## Table of lattice parameter a, density and band gap for crystals of space group P-3m1 that contain sulfur

For this report I calculated the lattice parameter a, density and band gap of 13 crystals of space group P-3m1 that contain sulfur with optB86b-vdW, using VASP, and the results are collected in the table. Unlike the other columns, the mean atomic mass comes from the formula and not from the calculations.

| crystal | a (Å) | density (g/cm³) | band gap (eV) | mean atomic mass (u) |
|---|---|---|---|---|
| BeS | 3.470 | 2.17 | 3.56 | 20.54 |
| ReWS4 | 3.173 | 7.76 | 0.00 | 83.05 |
| Pb3Se2S | 4.306 | 7.95 | 0.35 | 135.27 |
| WMoS4 | 3.166 | 6.30 | 0.90 | 68.01 |
| WSnS4 | 3.375 | 5.94 | 0.00 | 71.80 |
| TiSnS4 | 3.549 | 3.88 | 0.35 | 49.14 |
| Sb2S3 | 3.899 | 4.56 | 0.41 | 67.94 |
| MoSeS | 3.233 | 5.97 | 0.68 | 68.99 |
| WSeS | 3.234 | 8.45 | 0.83 | 98.29 |
| Sn2PbSe2S | 4.232 | 6.55 | 0.00 | 105.77 |
| NbSeS | 3.389 | 5.43 | 0.00 | 67.98 |
| Hf3Se2S4 | 3.653 | 6.60 | 0.53 | 91.29 |
| La2SO2 | 4.039 | 5.80 | 3.03 | 68.38 |

Comparing the lattice parameter a with the mean atomic mass, I did not see a consistent pattern in these crystals. For the 4 crystals that contain tungsten, I got a mean lattice parameter a of 3.237 Å, compared with 3.752 Å for all other crystals in the table. Of all the crystals in the table, Pb3Se2S has the largest lattice parameter a (4.306 Å) and WMoS4 the smallest (3.166 Å).